Calculated values for crystals that contain nickel: elastic constant C13, formation energy and bulk modulus

The table that follows gives calculated values of elastic constant C13, formation energy and bulk modulus for 11 crystals that contain nickel. All calculations were run in SevenNet 0.13.0 with SevenNet-l3i5.

```
crystal      structure  C13 (GPa)  formation energy (eV/atom)  bulk modulus (GPa)
EuAl9NiPd        P-6m2      63.00                      -0.420                  84
TiCrCoNiSb2        R3m      91.62                      -0.321                 119
Al3NiPt           P3m1     107.19                      -0.838                 153
TiNiSi2         P4/mmm     111.37                      -0.510                 128
Al4CoNiAg2        I4mm     129.58                      -0.251                 138
ThNi2P2         P4/nmm     136.07                      -1.049                 172
Co2Ni3Si10        R-3m     139.37                      -0.425                 166
Mn2Ni5Pt        P4/mmm     143.99                      -0.139                 176
Fe2Ni5Pt        P4/mmm     153.44                      -0.100                 180
Ni3RuSi8        P4/mmm     168.78                      -0.398                 174
Co2NiPt12         I4/m     229.99                      -0.073                 257
```

A higher elastic constant C13 generally goes along with a higher bulk modulus in this table. The tendency is not without exceptions. Thus TiNiSi2 has a higher elastic constant C13 than Al3NiPt (111.37 GPa against 107.19 GPa), yet its bulk modulus is lower: 128 GPa compared with 153 GPa. Taken together, the 4 crystals that contain platinum reach a mean bulk modulus of 192 GPa. For the remaining crystals the mean is 140 GPa. The bulk modulus ranges from 84 GPa for EuAl9NiPd to 257 GPa for Co2NiPt12.